Below, the band gap and effective electron mass of 6 crystals that contain beryllium are shown. These values were obtained from r2SCAN calculations in Quantum ESPRESSO 7.5. A separate method, PBEsol, was used earlier to relax the structures. The mean atomic mass was not calculated here. It is given by the chemical formula alone.

\begin{tabular}{lrrr}
\hline
crystal & band gap (eV) & electron mass (mₑ) & mean atomic mass (u) \\
\hline
BeH2 (P3\_121) & 5.748 & 0.60 & 3.7 \\
BeF2 (P3\_121) & 9.294 & 0.65 & 15.7 \\
MgBeO2 (P3m1) & 5.269 & 0.43 & 16.3 \\
BeCl2 (P3\_121) & 7.369 & 0.44 & 26.6 \\
ZnBeS2 (P3m1) & 3.573 & 0.47 & 34.6 \\
MgBeHgS3 (P3m1) & 1.617 & 0.22 & 55.0 \\
\hline
\end{tabular}

- On the whole, the band gap is larger in crystals whose effective electron mass is larger. The trend is not without exceptions.
- Against this tendency, the band gap of BeH2 (5.748 eV) is smaller than that of BeCl2 (7.369 eV), although BeH2 has a larger effective electron mass (0.60 mₑ against 0.44 mₑ).
- Of all entries, the effective electron mass of BeF2 is largest (0.65 mₑ). That of MgBeHgS3 is smallest (0.22 mₑ).